**Crystals that contain oxygen: elastic constant C11, elastic constant C12 and volume per atom**

Listed below are 6 crystals that contain oxygen, each with its elastic constant C11, elastic constant C12 and volume per atom, all calculated with AM05 as implemented in SIESTA 5.4.2.

```
crystal                    C11 (GPa)  C12 (GPa)  volume per atom (Å³)
BaSnO3 (R-3)                   178.8         96                  16.5
As2O3 (P-3m1)                  189.7        138                  11.7
BaSnO3 (cubic perovskite)      265.3         64                  14.4
SrTiO3 (cubic perovskite)      352.6        103                  11.9
ZrO2 (P4_2/nmc)                378.4        220                  11.2
HfO2 (P4_2/nmc)                393.4        242                  10.9
```

The volume per atom and the elastic constant C12 move in opposite directions in most cases, though not in every pair of crystals. One departure concerns BaSnO3 (R-3) and BaSnO3 (cubic perovskite). With a volume per atom of 16.5 Å³, BaSnO3 (R-3) exceeds BaSnO3 (cubic perovskite) (14.4 Å³), while its elastic constant C12, at 96 GPa, is higher than that of BaSnO3 (cubic perovskite), at 64 GPa. The volume per atom is largest for BaSnO3 (R-3), at 16.5 Å³, and smallest for HfO2, at 10.9 Å³.